For 12 crystals of four elements, the minimum direct gap, mean nearest-neighbour distance and density given below were calculated with vdW-DF-cx using SIESTA 5.4.2. Unlike the other columns, the mean atomic mass derives from the formula rather than from the calculations.

```
crystal	structure	minimum direct gap (eV)	mean nearest-neighbour distance (Å)	mean atomic mass (u)	density (g/cm³)
RbK3SeS4	R3m	1.36	2.7890	45.6	2.418
Sc2GaInS6	R3	1.67	2.4890	46.7	3.738
LiTaCu2Se4	P-42m	1.82	2.4738	78.9	5.322
ZrSn2Pb3O9	Pmm2	1.73	2.1517	72.9	8.472
NaScH2F2	R3m	3.36	2.1037	18.0	2.514
ZrTiPb2O6	R3m	2.64	2.0971	64.9	8.077
InGaZnO4	R3m	1.18	2.0026	44.8	6.203
Li2NbCo3O8	R-3m	0.70	1.9192	29.4	5.052
GaBAsN	P-6m2	0.76	1.9161	42.4	4.266
Li2VCo3O8	R-3m	0.26	1.9023	26.4	4.770
Sc2SiGeO7	Cm	4.65	1.7688	27.5	3.808
TiBN2Cl	I-4m2	1.36	1.7586	24.4	3.388
```

The minimum direct gap is largest for Sc2SiGeO7, with 4.65 eV, and smallest for Li2VCo3O8, with 0.26 eV. No consistent trend connects the mean nearest-neighbour distance with the minimum direct gap in this table.